Band gaps of crystals that contain sulfur

Using VASP 6.6.1, I obtained the band gaps of 11 crystals that contain sulfur at the MS0 level. These calculated values are listed in the table. For the geometries, I used structures relaxed beforehand with a different method, r2SCAN+D3(BJ). The mean atomic mass is given for reference and comes from the chemical formula, not from any calculation.

```
crystal           mean atomic mass (u)  band gap (eV)
HfPtS4 (P-3m1)                      84            0.9
HfSnS4 (P-3m1)                      71            1.4
HfTaNb2S8 (C2/m)                    67            0.0
ZrHfS4 (P-3m1)                      66            1.2
ZrS2 (R-3m)                         52            1.3
AgCSN (P2_1/m)                      41            2.3
Ag2C2SN2O (Pm)                      39            2.2
TiS2 (R3m)                          37            0.2
HgH3CSO3 (C2/c)                     33            3.4
H2C7S6 (P-1)                        19            1.6
H15C14SO (P-1)                       7            0.8
```

Across this set, the mean atomic mass does not follow the band gap in any clear way.